Maximum atomic spin moment and formation energy of crystals that contain vanadium

Using GPAW 26.7.0 at the PBEsol level, we obtain the maximum atomic spin moment and formation energy for 17 crystals that contain vanadium. The table below summarizes them. The calculations do not produce the mean atomic mass. We obtain it from the formula.

\begin{tabular}{lrrrr}
\hline
crystal & structure & max. spin moment of an atom (μB) & mean atomic mass (u) & formation energy (eV/atom) \\
\hline
V2FeCoNi6Pd6 & I-42m & 3.07 & 75 & -0.08 \\
TaNb2VO8 & C222 & 1.84 & 45 & -2.58 \\
V6Ge7Pb2C & P3m1 & 1.84 & 78 & 0.25 \\
HfNb2VO8 & Pmmm & 1.74 & 45 & -2.76 \\
VInO3 & R3c & 1.74 & 43 & -1.88 \\
ScZrVMn & Pmmm & 1.73 & 61 & 0.19 \\
Ti3VS6 & R-3 & 1.44 & 39 & -1.42 \\
V3MoO6 & R3 & 1.19 & 34 & -2.17 \\
Sr2VSnS6 & P-3m1 & 1.04 & 54 & -1.10 \\
VNi2Pd3SiGe2 & Pm & 0.97 & 73 & -0.40 \\
VFe2 & CdI2 type & 0.92 & 54 & 0.08 \\
VGeN2 & R-3m & 0.77 & 38 & -0.23 \\
LaVGe4 & F222 & 0.76 & 80 & -0.08 \\
ZrVN2 & P4/mmm & 0.72 & 43 & -1.41 \\
TaV2C3 & P-62c & 0.63 & 53 & -0.13 \\
HfV7N8 & P2/m & 0.51 & 40 & -1.19 \\
Zr2Ti2VN5 & Imm2 & 0.42 & 40 & -1.70 \\
\hline
\end{tabular}

Among these crystals, V6Ge7Pb2C has the highest formation energy, 0.25 eV/atom, and HfNb2VO8 the lowest, -2.76 eV/atom. The formation energy and the mean atomic mass largely move together: where the formation energy is higher, the mean atomic mass is usually higher too. VGeN2 and TaNb2VO8 depart from the trend. With a formation energy of -0.23 eV/atom, VGeN2 exceeds TaNb2VO8 (-2.58 eV/atom), yet the mean atomic mass of VGeN2, 38 u, is lower than that of TaNb2VO8, 45 u. Likewise, Ti3VS6 reaches a higher formation energy than HfNb2VO8 (-1.42 eV/atom versus -2.76 eV/atom) and still has a lower mean atomic mass, with 39 u against 45 u. For the 4 crystals that contain oxygen, the formation energy averages -2.35 eV/atom. The remaining crystals average -0.56 eV/atom.